Below we give the elastic constant C11 and static permittivity for 8 crystals of four elements, as calculated with PBE in VASP.

\begin{tabular}{lrrr}
\hline
crystal & structure & C11 (GPa) & static relative permittivity \\
\hline
CsRbSiF6 & F-43m & 26.42 & 6 \\
Mg4TeSe2S & P3m1 & 65.75 & 8 \\
KNa2PS4 & I-42m & 48.32 & 8 \\
Y3BePS4 & P-43m & 105.88 & 12 \\
ScAlAg2O4 & P-3m1 & 212.19 & 12 \\
HfAl2CdO6 & P-3m1 & 230.82 & 15 \\
MgSc4ZnO8 & F-43m & 221.01 & 17 \\
LuSc2AlO6 & R3 & 312.74 & 19 \\
\hline
\end{tabular}

LuSc2AlO6 has the highest static permittivity in the table (19), and CsRbSiF6 has the lowest static permittivity (6). The elastic constant C11 and the static permittivity follow a common trend: where the elastic constant C11 is higher, the static permittivity is usually higher too.

Compared with MgSc4ZnO8, HfAl2CdO6 has a higher elastic constant C11 (230.82 GPa against 221.01 GPa), yet a lower static permittivity (15 against 17), contrary to the trend. We split the table into the 4 crystals that contain oxygen and the others. Their mean static permittivity is 16 and 8, respectively.